With SevenNet-l3i5 in SevenNet, the Young's modulus and longitudinal speed of sound were calculated for 13 crystals of space group P4/mmm. The table collects the results.

```
crystal     Young's modulus (GPa)  longitudinal speed of sound (km/s)
GaInSe2                        54                               3.548
KLaNb2O6                      176                               6.754
ZrTiSn2O6                     189                               6.684
Ba6GaBiO2                      33                               2.886
ZnCdSn2O4                      81                               4.927
Sr6SiGeO2                      58                               4.093
Ba3ZrNb2O9                    197                               6.390
Rb2Hf2O5                      111                               4.696
K2TaSbO6                      275                               7.163
RbKZn2F6                       89                               5.215
TiAlCo2                       160                               6.435
TiVN2                         230                               8.259
Ca2Ti2O5                      160                               7.438
```

A higher longitudinal speed of sound usually goes with a higher Young's modulus in this table, with some exceptions. For Ca2Ti2O5 and Ba3ZrNb2O9 the tendency is reversed: longitudinal speed of sound 7.438 km/s against 6.390 km/s, Young's modulus 160 GPa against 197 GPa, so Ca2Ti2O5 has the higher longitudinal speed of sound but the lower Young's modulus. The highest Young's modulus in the table belongs to K2TaSbO6, at 275 GPa, and the lowest to Ba6GaBiO2, at 33 GPa. Averaged over the 4 crystals that contain titanium, the Young's modulus is 185 GPa, against 119 GPa for the rest.